**Crystals of three elements and their calculated band gap and effective electron mass**

The band gap and effective electron mass of the 6 crystals of three elements in the following table are calculated values, obtained with LDA as implemented in FLEUR. Before these calculations, all structures were relaxed with PBEsol. The mean atomic mass needs no calculation of the crystal and is obtained from the formula alone.

```
crystal  structure  band gap (eV)  electron mass (mₑ)  mean atomic mass (u)
RbLi3I4      Pm-3m          3.219                0.31                  76.7
KLaS2         R-3m          2.470                0.66                  60.5
CdZnS2       P-4m2          1.241                0.13                  60.5
ZrSiC2         R3m          0.924                0.49                  35.8
CaAl2S4     spinel          2.288                0.51                  31.8
MgGeO3         R32          2.955                0.31                  29.0
```

The band gap is largest for RbLi3I4, at 3.219 eV, and smallest for ZrSiC2, at 0.924 eV. The values give no clear sign that the mean atomic mass depends on the band gap here.

Measured band gaps are usually larger than the ones LDA gives.